# Crystals that contain vanadium: formation energy, maximum atomic spin moment, degree of spin polarisation near the Fermi level and density of states near the Fermi level

The table lists 6 crystals that contain vanadium with their formation energy, maximum atomic spin moment, degree of spin polarisation near the Fermi level and density of states near the Fermi level. All values were calculated with r2SCAN+D3(BJ) in GPAW.

| crystal | structure | formation energy (eV/atom) | max. spin moment of an atom (μB) | degree of spin polarisation (%) | DOS within 0.2 eV of the Fermi level (states/eV per atom) |
|---|---|---|---|---|---|
| VSnSe2S2 | Pm | −0.67 | 1.3 | 70.51 | 0.396 |
| VSnSe2S2 | P3m1 | −0.68 | 1.3 | 77.39 | 0.313 |
| VTe2 | CdI2 type | −0.44 | 1.5 | 73.69 | 0.712 |
| VSnSe4 | P2/m | −0.57 | 1.4 | 61.99 | 0.519 |
| VP2S6 | R3 | −0.56 | 1.3 | 99.95 | 0.335 |
| VPt2Te3Se3 | P3m1 | −0.49 | 1.9 | 57.25 | 0.399 |

The maximum atomic spin moment averages 1.3 μB over the 3 crystals that contain sulfur. Over the other crystals it averages 1.6 μB. The maximum atomic spin moment and the formation energy tend to rise together. A larger maximum atomic spin moment usually comes with a higher formation energy. Among the departures from this tendency is VSnSe4. Its maximum atomic spin moment of 1.4 μB exceeds the 1.3 μB of VP2S6, whereas its formation energy (−0.57 eV/atom) is lower than the −0.56 eV/atom found for VP2S6.